### Calculated elastic constant C13 and mean nearest-neighbour distance for crystals of space group I4/m

For 17 crystals of space group I4/m, the elastic constant C13 and mean nearest-neighbour distance were calculated with MACE-MPA-0. The calculations were done in MACE 0.3.16. The table shows the results.

```
crystal,C13 (GPa),mean nearest-neighbour distance (Å)
Sr5TeSe4,14,3.1288
Mg4ZnSe5,38,2.7255
Mg4ZnS5,46,2.5819
Au4TeSe5,54,2.7506
Sr2TiOsS6,60,2.5251
Ca4ZnO5,63,2.3055
Ag4Mo,87,2.8924
BaPt4Si4,92,2.5251
Al4Pt,95,2.7142
ZnCd4O5,99,2.2488
Al4Rh,103,2.7091
Mg4CuO5,111,2.1111
Sr2TiRuO6,117,2.1143
Ti5CN4,122,2.1121
Zr5CN4,123,2.2925
NiIr4Si10,166,2.4090
Hf5CN4,168,2.2548
```

When the mean nearest-neighbour distance is larger, the elastic constant C13 is usually lower. One exception can be seen when Al4Rh is compared with Ca4ZnO5. Al4Rh has the larger mean nearest-neighbour distance, 2.7091 Å against 2.3055 Å. But its elastic constant C13 is higher, 103 GPa against 63 GPa.